# Crystals that contain silicon: formation energy, volume per atom and density

In this experiment the formation energy, volume per atom and density of 9 crystals that contain silicon were computed with PET-OMat-S, and UPET was used for all runs. The table collects the results.

```
crystal      structure  formation energy (eV/atom)  volume per atom (Å³)  density (g/cm³)
Pd4Si3Ge          P2_1                       -0.50                 15.45              7.8
Zr3Ti4NbSi8       Pmm2                       -0.50                 16.27              5.0
Ni7RuSi4         P-3m1                       -0.48                 11.23              7.7
Ni6Si5Ge          Pmm2                       -0.40                 11.85              6.6
Cu3Pt3Si2         Pmmm                       -0.29                 13.50             12.8
HfVSiGe           Pmm2                       -0.26                 16.18              8.5
Mn2Ir2SiSn      Pmn2_1                       -0.24                 15.48             11.5
Ta2SiGe           Pmmm                       -0.11                 16.47             11.7
W2SiGe3           Amm2                        0.00                 14.98             11.3
```

Of all crystals in the table, Cu3Pt3Si2 has the highest density, at 12.8 g/cm³, and Zr3Ti4NbSi8 the lowest, at 5.0 g/cm³. In most pairs of crystals, the one with the higher density also has the higher formation energy. Cu3Pt3Si2 and W2SiGe3 go against this tendency: Cu3Pt3Si2 has the higher density (12.8 g/cm³ against 11.3 g/cm³), yet its formation energy is lower, -0.29 eV/atom against 0.00 eV/atom. Likewise, the density of Pd4Si3Ge is higher than that of Ni6Si5Ge, with 7.8 g/cm³ against 6.6 g/cm³, while the formation energy of Pd4Si3Ge is lower, at -0.50 eV/atom against -0.40 eV/atom.